Computed distance to the site's neighbours and change in volume per atom for a set of point defects in crystals that contain nitrogen

The table holds distance to the site's neighbours and change in volume per atom for 8 point defects in crystals that contain nitrogen. The values come from PET-OMat-S calculations run in UPET.

| crystal | crystal structure | defect | mean distance to neighbours (Å) | change in volume (%) |
|---|---|---|---|---|
| ZrHfN2 | P-1 | C-doped, cell of 32 atoms | 2.267 | 0.506 |
| HfMoN2 | P-6m2 | 11.1% Zr | 2.285 | 0.195 |
| Ti5C2N3 | R-3m | 16.7% B | 2.178 | 0.696 |
| Ti4AlN3 | P6_3/mmc | 25% Ga | 2.903 | −0.120 |
| Si3Ge3N8 | Pm | 12.5% Se | 2.565 | 8.093 |
| AlGa2N3 | P6_3mc | Pb-doped, cell of 36 atoms | 2.232 | 3.157 |
| TaNb3C2N2 | Pmm2 | 12.5% O | 2.287 | 0.026 |
| AlGaAsN | R3m | Pb-doped, cell of 28 atoms | 2.410 | 2.999 |

Of all entries, Ti4AlN3 with 25% Ga has the largest distance to the site's neighbours, at 2.903 Å, and Ti5C2N3 with 16.7% B the smallest, at 2.178 Å. In this table, distance to the site's neighbours and change in volume per atom show no clear relation.